Progress table: density of states near the Fermi level and formation energy of crystals of four elements

The table below lists the density of states near the Fermi level and formation energy I have calculated so far for 9 crystals of four elements, using PBEsol in Quantum ESPRESSO 7.5. Unlike the other columns, the mean atomic mass needs no calculation beyond the formula.

<table>
<tr><th>crystal</th><th>DOS within 0.2 eV of the Fermi level (states/eV per atom)</th><th>mean atomic mass (u)</th><th>formation energy (eV/atom)</th></tr>
<tr><td>Mn2CoIrGe2 (P-6m2)</td><td>0.70</td><td>84</td><td>-0.1696</td></tr>
<tr><td>SrFePbBi (I4/mmm)</td><td>1.06</td><td>140</td><td>-0.0789</td></tr>
<tr><td>Zr2NbC2N (P-3m1)</td><td>0.27</td><td>52</td><td>-1.2234</td></tr>
<tr><td>Ti2NbCN2 (I4mm)</td><td>0.31</td><td>38</td><td>-1.4301</td></tr>
<tr><td>MnFeCoNi (P2/m)</td><td>1.40</td><td>57</td><td>0.0571</td></tr>
<tr><td>Li4CdGeO4 (C2/m)</td><td>0.20</td><td>28</td><td>-1.3851</td></tr>
<tr><td>Ta2Nb2VN5 (Imm2)</td><td>0.43</td><td>67</td><td>-1.1690</td></tr>
<tr><td>BaBiSe2Br (I4mm)</td><td>0.26</td><td>117</td><td>-1.0531</td></tr>
<tr><td>TaWSi3Ge (Amm2)</td><td>0.24</td><td>87</td><td>-0.3814</td></tr>
</table>

I see a general tendency for a higher mean atomic mass to go with a higher formation energy. The trend does not hold for BaBiSe2Br and MnFeCoNi. Although the mean atomic mass of BaBiSe2Br is higher (117 u compared with 57 u), its formation energy of -1.0531 eV/atom is lower than the 0.0571 eV/atom of MnFeCoNi. I find the highest formation energy for MnFeCoNi, at 0.0571 eV/atom, and the lowest formation energy for Ti2NbCN2, at -1.4301 eV/atom. The 3 crystals that contain niobium have a mean formation energy of -1.2742 eV/atom, while the others average -0.5018 eV/atom.

Some of these crystals exist only on paper, and calculations of this kind cannot show whether each of them can be made.